### Table of substitution energy, change in volume per atom and distance to the site's neighbours for lithium-doped crystals

None of the values in this table are measured. The substitution energy, change in volume per atom and distance to the site's neighbours of these 14 lithium-doped crystals come from PET-OMat-S calculations carried out in UPET 0.3.1.

| crystal | crystal structure | defect | substitution energy (eV) | change in volume (%) | mean distance to neighbours (Å) |
|---|---|---|---|---|---|
| SrCu2O3 | Cmmm | Li-doped, cell of 36 atoms | -2.050 | -0.6 | 2.003 |
| Mn3PdTe4 | C2/m | Li-doped, cell of 32 atoms | -1.480 | 0.0 | 2.912 |
| Mg2ZnO3 | P2/m | Li-doped, cell of 48 atoms | -1.082 | -0.4 | 2.175 |
| ZnO | rock salt | Li-doped, cell of 32 atoms | -0.881 | -1.2 | 2.187 |
| Mg6InAg | P4/mmm | Li-doped, cell of 32 atoms | -0.329 | -0.7 | 3.136 |
| ZnS | P6_3mc | Li-doped, cell of 36 atoms | -0.003 | 0.4 | 2.394 |
| NaLaTi2O6 | I-42m | Li-doped, cell of 40 atoms | 0.144 | -0.5 | 2.744 |
| ScZnAlO4 | R3m | Li-doped, −3% biaxial strain in the (0001) plane, cell of 28 atoms | 0.317 | -0.5 | 1.960 |
| MgCdTe2 | P-4m2 | Li-doped, cell of 32 atoms | 0.330 | -0.5 | 2.761 |
| Mg3Zn2CdO6 | P31m | Li-doped, cell of 36 atoms | 0.394 | -0.5 | 1.983 |
| Be4GaRe | F-43m | Li-doped, cell of 48 atoms | 0.538 | -0.4 | 2.604 |
| AlNi | CsCl type | Li-doped, cell of 32 atoms | 0.834 | 0.6 | 2.541 |
| HfGaNi | P-62m | Li-doped, cell of 27 atoms | 1.176 | -0.3 | 2.582 |
| TiN | rock salt | Li-doped, cell of 32 atoms | 1.341 | -0.9 | 2.135 |

The highest substitution energy in the table belongs to Li-doped TiN, at 1.341 eV, and the lowest to Li-doped SrCu2O3, at -2.050 eV. In this table there is no clear relation between change in volume per atom and substitution energy. All defects here are neutral. Their energies refer to atoms exchanged with the pure elements.